## Crystals that contain lithium: calculated band gap and minimum optical phonon frequency

Below are 9 crystals that contain lithium. Their band gap and minimum optical phonon frequency come from vdW-DF-C09 calculations carried out in SIESTA.

| crystal | structure | band gap (eV) | min. optical phonon at Γ (cm⁻¹) |
|---|---|---|---|
| LiZnN | half-Heusler | 0.60 | 397.6 |
| Li2Sn | antifluorite | 0.00 | 297.6 |
| LiAlO2 | R-3m | 6.15 | 279.9 |
| Li2Te | antifluorite | 2.89 | 258.3 |
| Li2NbSbO6 | R-3 | 2.44 | 88.0 |
| Li2SiTe3 | Imm2 | 0.16 | 35.8 |
| LiAsBr4 | R-3m | 0.00 | −54.1 |
| Li2TaNbO6 | R-3 | 2.75 | −82.0 |
| Li2O | Pn-3m | 2.60 | −108.8 |

The band gap does not follow the minimum optical phonon frequency in any clear way here. The phonon table lists imaginary frequencies as negative values. Where such values appear, the structure cannot be stable in the form used for the calculation.